**Overview of mean nearest-neighbour distance and minimum direct gap in crystals of three elements**

This table collects 6 crystals of three elements. Their mean nearest-neighbour distance and minimum direct gap were calculated with VASP 6.6.1 at the TPSSh level. The mean atomic mass is not a calculated result. It follows directly from the formula.

```
crystal,structure,mean nearest-neighbour distance (Å),minimum direct gap (eV),mean atomic mass (u)
ZnHgSe2,Cm,2.524,0.707,106
CsNbO3,P4mm,2.117,3.550,55
GaAgO2,R-3m,2.025,2.777,52
KNbO3,P4mm,2.101,3.329,36
NaNbO3,P4mm,2.043,3.530,33
SiC2N4,Pn-3m,1.271,5.265,15
```

If you sort by minimum direct gap, SiC2N4 comes out on top with 5.265 eV, while ZnHgSe2 sits at the bottom with 0.707 eV. Looking at minimum direct gap and mean atomic mass side by side, most crystals with a larger minimum direct gap show a lower mean atomic mass. The trend does not hold for CsNbO3 and KNbO3. CsNbO3 has a larger minimum direct gap than KNbO3 (3.550 eV and 3.329 eV). Its mean atomic mass of 55 u is still higher than the 36 u of KNbO3.